The densities of states near the Fermi level of crystals that contain sulfur

Calculations with PBEsol in SIESTA provide the densities of states near the Fermi level of 11 crystals that contain sulfur, which are set out in the table below. The crystal structures used in these calculations had previously been relaxed with PBE+D3(BJ). Unlike the other columns, the mean atomic mass is not calculated but simply follows from the formula of each crystal.

| crystal | DOS within 0.2 eV of the Fermi level (states/eV per atom) | mean atomic mass (u) |
|---|---|---|
| HfSnS4 (C2/m) | 0.10 | 70.91 |
| ReWS4 (Cm) | 0.42 | 83.05 |
| TaMoS4 (P-6m2) | 0.39 | 67.52 |
| Ta2PdSe4S2 (Cm) | 0.15 | 94.26 |
| VMoS4 (P-6m2) | 0.34 | 45.86 |
| ReMoS4 (P-6m2) | 0.56 | 68.40 |
| ReSeS (P6_3mc) | 0.72 | 99.08 |
| ZnSiPbS4 (R3m) | 0.26 | 61.27 |
| ReMoSe2S2 (Cm) | 0.41 | 84.04 |
| NbWS4 (Cm) | 0.45 | 67.50 |
| PtMoS4 (P-6m2) | 0.55 | 69.88 |

For the crystals considered here, knowing the density of states near the Fermi level says little about the mean atomic mass, as no consistent relation between them can be seen. Within this set, ReSeS has the highest density of states near the Fermi level, at 0.72 states/eV per atom, whereas HfSnS4 has the lowest density of states near the Fermi level, at 0.10 states/eV per atom. Averaging the density of states near the Fermi level separately gives 0.53 states/eV per atom for the 4 crystals that contain rhenium and 0.32 states/eV per atom for the rest of the table.